## Summary of effective electron mass and band gap for single layers

The table lists the effective electron mass and band gap of 6 single layers, calculated with rev-vdW-DF2 in VASP 6.6.1.

```
crystal,electron mass (mₑ),band gap (eV)
As5P,0.295,0.416
Sn4Te2SeS,0.186,0.609
ZnSnTe2,0.331,1.017
WMoO6,0.497,1.161
LiSbO2,0.345,1.634
TlGeF3,0.925,4.339
```

On the whole, the effective electron mass is larger where the band gap is larger, although the tendency is not strict. The tendency does not hold for Sn4Te2SeS compared with As5P. With band gap values of 0.609 eV and 0.416 eV, their effective electron masses are 0.186 mₑ and 0.295 mₑ, so the effective electron mass of Sn4Te2SeS is smaller. The largest band gap in the table is found for TlGeF3 (4.339 eV), the smallest for As5P (0.416 eV).